The values in the table are computed ones: the surface energy and mean nearest-neighbour distance of 13 films with (11-20) faces, from PET-MAD-S 1.6 runs in UPET.

| crystal | crystal structure | film | surface energy (J/m²) | mean nearest-neighbour distance (Å) |
|---|---|---|---|---|
| GaInP2(11-20) | R3m | 8.0 Å | 0.715 | 2.3855 |
| GaInN2(11-20) | P3m1 | 10.0 Å | 1.395 | 1.9593 |
| Y2PdPtBi2(11-20) | R3m | 7.0 Å | 1.145 | 2.8124 |
| InAlSb2(11-20) | R3m | 9.0 Å | 0.529 | 2.6956 |
| AlInO3(11-20) | R3c | 5.2 Å | 1.401 | 1.9075 |
| Hf(11-20) | hcp | 8.0 Å | 2.089 | 3.0483 |
| Pb2SeS(11-20) | R-3m | 6.4 Å | 0.609 | 2.7984 |
| Rh(11-20) | hcp | 6.8 Å | 2.548 | 2.5829 |
| CdZnS2(11-20) | P3m1 | 3.9 Å | 0.355 | 2.3046 |
| BaSi2(11-20) | P6/mmm | 16.4 Å | 0.388 | 2.7345 |
| Ga2PN(11-20) | P3m1 | 7.0 Å | 0.447 | 1.9966 |
| TaCu(11-20) | WC type | 8.4 Å | 1.893 | 2.5299 |
| NaTlF2(11-20) | R-3m | 5.2 Å | 0.421 | 2.3532 |

Taken side by side, the surface energy and the mean nearest-neighbour distance of these crystals scatter without a clear pattern. The largest mean nearest-neighbour distance belongs to Hf(11-20) (3.0483 Å), the smallest mean nearest-neighbour distance to AlInO3(11-20) (1.9075 Å).